The table below lists the band gaps of 14 crystals that contain oxygen, which we calculate with WC in GPAW 26.7.0. The crystal structures used here are relaxed beforehand with r2SCAN. Unlike the other values, the mean atomic mass follows directly from the formula. Keep in mind that the calculations do not tell us which of these crystals can be made. Some of them exist only on paper.

| crystal | structure | mean atomic mass (u) | band gap (eV) |
|---|---|---|---|
| SiO2 | P4_12_12 | 20.0 | 6.095 |
| GeO2 | P6_222 | 34.9 | 3.285 |
| MgHfAl2O6 | P-3m1 | 35.3 | 2.266 |
| NaIO3 | P6_3 | 39.6 | 3.959 |
| ScGaIn2O6 | P-6m2 | 44.0 | 1.845 |
| Mg3Hf2O7 | Cmc2_1 | 45.2 | 4.494 |
| NbAlSn2O6 | Amm2 | 45.3 | 1.502 |
| Ga2CuAgO4 | P-6m2 | 46.9 | 0.372 |
| Nb3WO8 | P2/m | 49.2 | 0.000 |
| ZnCdO2 | P3m1 | 52.4 | 0.000 |
| YTaO4 | P-4m2 | 55.6 | 2.336 |
| TaNbO4 | Pmn2_1 | 56.3 | 0.000 |
| HfVW2O8 | P-4m2 | 60.4 | 0.000 |
| Zn2HgO3 | P3m1 | 63.2 | 0.000 |

The mean atomic mass of Mg3Hf2O7 (45.2 u) is close to that of NbAlSn2O6 (45.3 u), while their band gaps differ clearly: 4.494 eV against 1.502 eV. In most cases, a higher mean atomic mass goes together with a smaller band gap.

The tendency does not hold for Mg3Hf2O7 and MgHfAl2O6. With 45.2 u against 35.3 u, Mg3Hf2O7 has the higher mean atomic mass, yet its band gap (4.494 eV) is larger than that of MgHfAl2O6 (2.266 eV). The tendency also fails for YTaO4 and NbAlSn2O6. YTaO4 reaches a higher mean atomic mass than NbAlSn2O6, 55.6 u against 45.3 u, and still ends up with a larger band gap: 2.336 eV compared with 1.502 eV. The 3 crystals that contain niobium have a mean band gap of 0.501 eV, the others one of 2.241 eV.